The following table gives calculated values of density of states near the Fermi level, surface energy and work function for 12 films with (110) faces. All calculations used PBEsol and were run in ABINIT.

| crystal | crystal structure | film | DOS within 0.2 eV of the Fermi level (states/eV per atom) | surface energy (J/m²) | work function (eV) |
|---|---|---|---|---|---|
| MnFe(110) | CsCl type | 5.9 Å | 1.5 | 3.160 | 5.028 |
| W(110) | bcc | 6.7 Å | 0.9 | 3.665 | 4.926 |
| CdO(110) | rock salt | 5.0 Å | 0.3 | 1.428 | 4.920 |
| Ta(110) | bcc | 7.0 Å | 1.3 | 2.614 | 4.884 |
| TiAlRu2(110) | Heusler | 6.4 Å | 0.7 | 2.590 | 4.707 |
| ZnNi(110) | P4/mmm | 5.7 Å | 0.4 | 1.910 | 4.654 |
| WSiGe(110) | I4mm | 11.5 Å | 0.6 | 2.244 | 4.417 |
| LiAl(110) | Fd-3m | 6.7 Å | 0.3 | 0.826 | 4.096 |
| LiMgPtSn(110) | F-43m | 9.1 Å | 0.3 | 0.970 | 3.675 |
| Ti(110) | fcc | 14.3 Å | 1.6 | 2.048 | 3.410 |
| Li(110) | bcc | 9.7 Å | 0.5 | 0.515 | 3.325 |
| Li2ScAg2(110) | C2/m | 6.9 Å | 0.7 | 1.038 | 2.895 |

Although the surface energy of Ta(110) (2.614 J/m²) nearly equals that of TiAlRu2(110) (2.590 J/m²), the density of states near the Fermi level differs clearly, 1.3 states/eV per atom for Ta(110) and 0.7 states/eV per atom for TiAlRu2(110). A higher surface energy mostly goes with a higher density of states near the Fermi level in this table.

An exception: W(110) has a higher surface energy than Ti(110) (3.665 J/m² and 2.048 J/m²), but the density of states near the Fermi level of W(110), 0.9 states/eV per atom, is lower than that of Ti(110), 1.6 states/eV per atom. For the 4 entries that contain lithium, the density of states near the Fermi level averages 0.4 states/eV per atom. For all other entries it averages 0.9 states/eV per atom.